Computed minimum direct gap, electron affinity and ionisation energy of films with (010) faces

The following table summarizes calculated minimum direct gap, electron affinity and ionisation energy for 12 films with (010) faces. The calculations employed LDA as implemented in GPAW. Prior to these calculations, all structures had been relaxed using PBEsol.

| crystal | crystal structure | film | minimum direct gap (eV) | electron affinity (eV) | ionisation energy (eV) |
|---|---|---|---|---|---|
| ZnGeN2(010) | Pna2_1 | 9.6 Å | 1.71 | 4.703 | 6.39 |
| GeSnTe2(010) | Cm | 8.6 Å | 0.64 | 4.071 | 4.62 |
| Cs2RbKS6(010) | Cm | 11.4 Å | 1.33 | 3.338 | 4.67 |
| Sn2TeS(010) | Cm | 4.3 Å | 1.29 | 3.765 | 4.84 |
| Sc2AlIn3N6(010) | – | 10 Å, N at the surface | 0.42 | 3.875 | 4.29 |
| Ge2N2O(010) | Cmc2_1 | 11.6 Å | 1.90 | 4.892 | 6.79 |
| ScAlN2(010) | Pmmn | 6.5 Å | 1.13 | 3.172 | 4.30 |
| PbCl2(010) | Pnma | 4.5 Å | 3.00 | 4.057 | 7.04 |
| Bi2Se3(010) | Pnma | 6.2 Å | 1.12 | 3.883 | 4.88 |
| Si5Ge(010) | Imm2 | 17.4 Å, H-capped | 0.72 | 3.932 | 4.65 |
| TiO2(010) | Pbca | 13.8 Å | 2.14 | 5.944 | 8.08 |
| Al2GaP3(010) | Imm2 | 11.6 Å | 1.73 | 4.428 | 5.63 |

The minimum direct gap ranges from 0.42 eV for Sc2AlIn3N6(010) to 3.00 eV for PbCl2(010). With some exceptions, the crystals with a higher ionisation energy also show a larger minimum direct gap. A counterexample is given by Bi2Se3(010) and Cs2RbKS6(010). With an ionisation energy of 4.88 eV, Bi2Se3(010) exceeds Cs2RbKS6(010) (4.67 eV) in this respect, but its minimum direct gap, 1.12 eV, is smaller than the 1.33 eV found for Cs2RbKS6(010). Another deviation is found for Si5Ge(010) relative to ScAlN2(010). Despite a higher ionisation energy (4.65 eV versus 4.30 eV), Si5Ge(010) has a minimum direct gap of 0.72 eV, which is smaller than the 1.13 eV obtained for ScAlN2(010).